Listed below are the change in volume per atom and distance to the site's neighbours of 12 point defects in crystals that contain aluminium, each of them calculated at the MACE-MPA-0 level with MACE.

```
crystal     crystal structure                                                                defect  change in volume (%)  mean distance to neighbours (Å)
Al6GaN7                   R3m                                                              16.7% Hg                   6.2                            2.263
InAlN2                 Pna2_1                                                               12.5% O                   1.5                            1.918
AlAs                 wurtzite                                            Sn-doped, cell of 36 atoms                   0.3                            2.634
La2Al7Cu                 P4mm                                                                25% Ba                   2.9                            3.484
LaAlO3                   R-3c                                                              12.5% Ni                   1.6                            2.028
Al3SbAsP                 P3m1                                                              16.7% Si                  -0.4                            2.524
ScAl3N4                    Cm                                            Hf-doped, cell of 32 atoms                   0.4                            2.044
Al4C3                    R-3m  Si-doped, −1.5% biaxial strain in the (0001) plane, cell of 28 atoms                   4.9                            2.278
Al2SbAs                 P-4m2                                                              12.5% Sn                   0.3                            2.662
AlGa2In3P6               P31m                                            Hg-doped, cell of 36 atoms                  -0.1                            2.552
Al2AsP                     Cm                   11.1% Te, −3.6% biaxial strain in the (11-20) plane                   0.6                            2.650
Al2PN                    P3m1                                                              12.5% Cd                   1.7                            2.178
```

Within this set, La2Al7Cu with 25% Ba has the largest distance to the site's neighbours, at 3.484 Å, whereas InAlN2 with 12.5% O has the smallest distance to the site's neighbours, at 1.918 Å. For the crystals considered here, knowing the change in volume per atom says little about the distance to the site's neighbours, as no consistent relation between them can be seen. The 4 crystals that contain nitrogen have a mean distance to the site's neighbours of 2.101 Å, while the remaining ones have a mean of 2.602 Å.